### Table of band gap, electron affinity and ionisation energy for films with (100) faces

This table records the band gap, electron affinity and ionisation energy calculated for 18 films with (100) faces. VASP was used with SCAN throughout. Structural relaxation had been done beforehand with r2SCAN.

```json
[
  {"crystal": "HfO2(100)", "crystal structure": "Pca2_1", "film": "5.2 Å", "band gap (eV)": 4.526, "electron affinity (eV)": 3.217, "ionisation energy (eV)": 7.74},
  {"crystal": "SiGeO4(100)", "crystal structure": "Cmmm", "film": "15.2 Å", "band gap (eV)": 3.456, "electron affinity (eV)": 4.908, "ionisation energy (eV)": 8.36},
  {"crystal": "GeSiC2(100)", "crystal structure": "P-4m2", "film": "4.7 Å, H-capped", "band gap (eV)": 3.049, "electron affinity (eV)": 2.014, "ionisation energy (eV)": 5.06},
  {"crystal": "LiGaO2(100)", "crystal structure": "Pna2_1", "film": "8.1 Å", "band gap (eV)": 2.348, "electron affinity (eV)": 3.591, "ionisation energy (eV)": 5.94},
  {"crystal": "Al2BAsP2(100)", "crystal structure": "Imm2", "film": "3.7 Å", "band gap (eV)": 2.140, "electron affinity (eV)": 3.836, "ionisation energy (eV)": 5.98},
  {"crystal": "ZrHfTi2O8(100)", "crystal structure": "Imm2", "film": "10.1 Å", "band gap (eV)": 2.030, "electron affinity (eV)": 5.410, "ionisation energy (eV)": 7.44},
  {"crystal": "GaAlAs2(100)", "crystal structure": "Pmn2_1", "film": "4.0 Å", "band gap (eV)": 2.011, "electron affinity (eV)": 3.656, "ionisation energy (eV)": 5.67},
  {"crystal": "RbKS3(100)", "crystal structure": "Cmc2_1", "film": "14.7 Å", "band gap (eV)": 1.698, "electron affinity (eV)": 3.125, "ionisation energy (eV)": 4.82},
  {"crystal": "ZrHfS4(100)", "crystal structure": "I-4m2", "film": "5.1 Å", "band gap (eV)": 1.610, "electron affinity (eV)": 4.925, "ionisation energy (eV)": 6.53},
  {"crystal": "Al5As3P2(100)", "crystal structure": "I-4m2", "film": "7.9 Å", "band gap (eV)": 1.519, "electron affinity (eV)": 4.216, "ionisation energy (eV)": 5.73},
  {"crystal": "ZrSiGe2O8(100)", "crystal structure": "Cmmm", "film": "9.3 Å", "band gap (eV)": 1.407, "electron affinity (eV)": 5.777, "ionisation energy (eV)": 7.18},
  {"crystal": "SiGe(100)", "crystal structure": "Ama2", "film": "9.8 Å, H-capped", "band gap (eV)": 1.207, "electron affinity (eV)": 3.463, "ionisation energy (eV)": 4.67},
  {"crystal": "B3P2N(100)", "crystal structure": "Imm2", "film": "7.5 Å", "band gap (eV)": 1.202, "electron affinity (eV)": 4.639, "ionisation energy (eV)": 5.84},
  {"crystal": "RbAuI3(100)", "crystal structure": "C2/m", "film": "11.7 Å", "band gap (eV)": 0.948, "electron affinity (eV)": 4.340, "ionisation energy (eV)": 5.29},
  {"crystal": "Al4GaSb5(100)", "crystal structure": "Imm2", "film": "8.7 Å", "band gap (eV)": 0.907, "electron affinity (eV)": 4.093, "ionisation energy (eV)": 5.00},
  {"crystal": "Al3Ga2Sb5(100)", "crystal structure": "Imm2", "film": "8.7 Å", "band gap (eV)": 0.863, "electron affinity (eV)": 4.048, "ionisation energy (eV)": 4.91},
  {"crystal": "In3SbAs2(100)", "crystal structure": "I-4m2", "film": "8.8 Å", "band gap (eV)": 0.763, "electron affinity (eV)": 4.044, "ionisation energy (eV)": 4.81},
  {"crystal": "Si3Sn(100)", "crystal structure": "P2/m", "film": "11.4 Å, H-capped", "band gap (eV)": 0.740, "electron affinity (eV)": 3.858, "ionisation energy (eV)": 4.60}
]
```

In most cases, a larger band gap went with a higher ionisation energy. The tendency did not hold for GeSiC2(100) and ZrSiGe2O8(100). GeSiC2(100) had a band gap of 3.049 eV and an ionisation energy of 5.06 eV, while ZrSiGe2O8(100) had 1.407 eV and 7.18 eV, so the larger band gap came with the lower ionisation energy. No crystal in the table had a band gap above that of HfO2(100), which was 4.526 eV, or below that of Si3Sn(100), which was 0.740 eV. A pair with nearly equal band gap was ZrHfTi2O8(100), at 2.030 eV, and GaAlAs2(100), at 2.011 eV. The ionisation energy was 7.44 eV for the first and 5.67 eV for the second.